A comparison of band gap, volume per atom and effective hole mass across crystals that contain boron

The band gap, volume per atom and effective hole mass shown below were computed for 9 crystals that contain boron using WC in SIESTA.

| crystal | structure | band gap (eV) | volume per atom (Å³) | hole mass (mₑ) |
|---|---|---|---|---|
| BAs | wurtzite | 1.253 | 13.8 | 0.288 |
| B2SbAs | Cm | 0.658 | 16.0 | 0.278 |
| Ba2ZnB2O6 | R-3m | 3.731 | 12.3 | 1.203 |
| Ba2MgB2O6 | R-3m | 4.756 | 12.3 | 1.196 |
| Ba2CaB2O6 | R-3m | 4.415 | 13.5 | 1.436 |
| Al2GaB3N6 | P3m1 | 3.460 | 8.4 | 0.716 |
| BN | wurtzite | 5.124 | 6.0 | 0.700 |
| LuBSe3 | R-3c | 1.591 | 23.7 | 0.457 |
| B5Sb4As | R3m | 0.757 | 17.4 | 0.214 |

In most cases, a crystal with a larger band gap than another also has a larger effective hole mass. Among the departures from this tendency is BN. Its band gap of 5.124 eV exceeds the 3.731 eV of Ba2ZnB2O6, whereas its effective hole mass (0.700 mₑ) is smaller than the 1.203 mₑ found for Ba2ZnB2O6.